Calculated values of electron affinity, ionisation energy and minimum direct gap are given below for 11 films with (100) faces. All calculations used PBE and were run in CP2K. The geometries used here are those obtained from an earlier relaxation with PBEsol.

```
crystal         crystal structure    film  electron affinity (eV)  ionisation energy (eV)  minimum direct gap (eV)
GeSnO4(100)                  Cmmm  12.9 Å                     7.6                    8.19                    0.686
HfCdAs2O8(100)              I-4m2   3.4 Å                     4.9                    6.90                    2.051
Si3GeC2(100)                 Imm2   9.4 Å                     4.8                    5.40                    0.596
Si2GeC(100)                Pmn2_1   6.5 Å                     4.5                    5.05                    0.688
HfTiO4(100)                  C2/m  15.0 Å                     4.0                    5.96                    2.142
AlGa4As5(100)                Imm2   8.1 Å                     4.0                    4.99                    1.025
Ga3In2As5(100)                 C2  13.8 Å                     3.8                    4.66                    0.881
Na3VO4(100)                 I-42m  12.5 Å                     3.0                    5.34                    2.319
Mg5ZnO6(100)                 C2/m   6.3 Å                     2.1                    5.23                    3.311
BaCO3(100)                   C2/m  13.5 Å                     1.3                    5.32                    3.977
BaHCl(100)                 P4/nmm   6.5 Å                     1.3                    4.44                    3.478
```

For minimum direct gap, the extremes are BaCO3(100) at 3.977 eV and Si3GeC2(100) at 0.596 eV, the former being the largest and the latter the smallest in the table. The data suggest that the minimum direct gap is generally smaller for crystals with a larger electron affinity. Compare HfCdAs2O8(100) with Si2GeC(100): electron affinity 4.9 eV against 4.5 eV, minimum direct gap 2.051 eV against 0.688 eV. Here the larger electron affinity comes with a larger minimum direct gap, contrary to the tendency.